## Results for crystals that contain yttrium: bulk modulus, density and transverse speed of sound

Below you will find bulk modulus, density and transverse speed of sound of 14 crystals that contain yttrium. The numbers come from MACE-MPA-0+D3(BJ) calculations run in MACE.

```
crystal              bulk modulus (GPa)  density (g/cm³)  transverse speed of sound (km/s)
Y2Sc2AlN5 (C2/m)                    185              5.1                               4.9
YSc2In2N5 (R-3m)                    176              6.4                               4.1
YScO3 (R32)                         154              4.6                               3.9
YAlGaN3 (P2_1)                      163              4.9                               3.7
YAl2Ga4InN8 (Cm)                    160              5.5                               3.6
YAl2Cu3O6 (C2/m)                    150              5.1                               3.5
Ba2YTaO6 (P4/mmm)                   137              6.9                               3.4
YGaO3 (C2/m)                        129              5.0                               3.2
Y2TaNbO8 (P2)                       149              6.4                               3.2
YAlGa2N4 (Cmm2)                     149              5.2                               3.2
LuYTa2O8 (P2)                       136              8.6                               2.7
Y2BiSb3Br2O8 (I4mm)                  90              6.7                               2.7
YBiSbBrO4 (I4/mmm)                   90              7.1                               2.5
Y4Cu4Se3SO4 (I4mm)                   76              6.2                               2.3
```

Y2Sc2AlN5 comes out on top for bulk modulus with 185 GPa, while Y4Cu4Se3SO4 sits at the bottom with 76 GPa. In most cases a higher transverse speed of sound goes along with a higher bulk modulus. Ba2YTaO6 and Y2TaNbO8 are a case where it does not hold. Ba2YTaO6 has 3.4 km/s for transverse speed of sound and Y2TaNbO8 has 3.2 km/s, yet the bulk modulus of Ba2YTaO6 is lower, at 137 GPa against 149 GPa. If we split the table, the 9 crystals that contain oxygen come to 123 GPa on average for bulk modulus, and the remaining ones to 167 GPa.